**Change in volume per atom and distance to the site's neighbours in a set of selenium-doped crystals**

Using SevenNet-l3i5+D3(BJ) in SevenNet, the change in volume per atom and distance to the site's neighbours were calculated for 10 selenium-doped crystals, and these values make up the table below.

| crystal | crystal structure | defect | change in volume (%) | mean distance to neighbours (Å) |
|---|---|---|---|---|
| NiIBr | R3m | Se-doped, cell of 24 atoms | −2.6 | 2.3857 |
| Li3Bi | P6_3/mmc | Se-doped, cell of 24 atoms | −1.8 | 2.9030 |
| CuI | P3m1 | Se-doped, cell of 36 atoms | −1.4 | 2.3773 |
| ZrSnS4 | P-3m1 | Se-doped, cell of 36 atoms | 0.7 | 2.6991 |
| HfSnS4 | P-3m1 | Se-doped, cell of 24 atoms | 0.9 | 2.6680 |
| Cu3PS4 | Pmn2_1 | Se-doped, cell of 32 atoms | 1.1 | 2.3437 |
| CsRbCl2 | P4/mmm | Se-doped, cell of 32 atoms | 1.6 | 3.4686 |
| K4NaCl5 | R-3m | Se-doped, cell of 30 atoms | 1.7 | 3.2146 |
| NaBiF4 | R-3m | Se-doped, cell of 24 atoms | 6.9 | 2.7693 |
| GaAl3N4 | Pm-3m | Se-doped, cell of 32 atoms | 8.0 | 2.3243 |

There is no clear link between the distance to the site's neighbours and the change in volume per atom in the data collected here. The distance to the site's neighbours ranges from 2.3243 Å for Se-doped GaAl3N4, which has the smallest distance to the site's neighbours, up to 3.4686 Å for Se-doped CsRbCl2, which has the largest distance to the site's neighbours.